## Calculated band gaps for crystals of space group R-3m

Calculations with AM05 in ABINIT 10.8.3 supplied the band gaps for the 10 crystals of space group R-3m listed here. The geometries were not optimised in these calculations but taken from an earlier relaxation with PBEsol. Mean atomic masses follow from the chemical formulas and are therefore not computed quantities.

| crystal | mean atomic mass (u) | band gap (eV) |
|---|---|---|
| LiAlO2 | 16.48 | 6.402 |
| Na2ClF | 25.11 | 4.365 |
| Na2BrF | 36.22 | 3.187 |
| Na2IF | 47.97 | 1.918 |
| NaTaN2 | 57.99 | 1.248 |
| NbW4 | 165.65 | 0.000 |
| Bi | 208.98 | 0.000 |
| W4Mo | 166.26 | 0.000 |
| Sb | 121.76 | 0.000 |
| ZrHfC2 | 73.43 | 0.000 |

Replacing one element by its heavier neighbours in the same group lowers the band gap each time: Na2ClF 4.365 eV, Na2BrF 3.187 eV, Na2IF 1.918 eV. Where the band gap is larger, the mean atomic mass is generally lower. For the 3 members of the table that contain fluorine, the mean band gap comes to 3.157 eV. The other crystals reach a mean of 1.093 eV.

With AM05, calculated band gaps usually come out smaller than experiment shows.